# Maximum atomic spin moment, mean nearest-neighbour distance and density of crystals that contain iron

This screening covered 6 crystals that contain iron. Their maximum atomic spin moment, mean nearest-neighbour distance and density were computed with HSE06 in VASP and are collected in the table. Mean atomic masses were not computed in this study but derived from the formulas.

\begin{tabular}{lrrrrr}
\hline
crystal & structure & max. spin moment of an atom (μB) & mean nearest-neighbour distance (Å) & density (g/cm³) & mean atomic mass (u) \\
\hline
NaFeAs2O6 & R3 & 4.2 & 1.84 & 4.282 & 32.5 \\
Sr2YFeO6 & Fm-3m & 2.8 & 2.08 & 5.342 & 41.6 \\
NaFeSb2O6 & R3 & 4.2 & 1.98 & 4.875 & 41.8 \\
Sr2LuFeO6 & Fm-3m & 2.8 & 2.07 & 6.562 & 50.2 \\
NaFeBi2O6 & R3 & 4.2 & 2.09 & 7.314 & 59.3 \\
FePd3 & Cu3Au type & 3.8 & 2.74 & 10.726 & 93.8 \\
\hline
\end{tabular}

There is a general trend for the density and the mean atomic mass to rise together, although it does not hold for every crystal. Compare Sr2YFeO6 and NaFeSb2O6. The density of Sr2YFeO6 (5.342 g/cm³) is higher than that of NaFeSb2O6 (4.875 g/cm³), but the mean atomic mass of Sr2YFeO6 (41.6 u) is lower than that of NaFeSb2O6 (41.8 u). NaFeSb2O6 is less dense than Sr2YFeO6 even though its atoms are heavier. The reason is the volume per atom: 14.25 Å³ for NaFeSb2O6 against 12.93 Å³ for Sr2YFeO6. The highest density in the table, 10.726 g/cm³, is found for FePd3. At the other end, NaFeAs2O6 has the lowest density, 4.282 g/cm³. Mean density: 5.490 g/cm³ for the 3 crystals that contain sodium, 7.543 g/cm³ for all others. Down the group, the density rises at each step: NaFeAs2O6 4.282 g/cm³, NaFeSb2O6 4.875 g/cm³, NaFeBi2O6 7.314 g/cm³.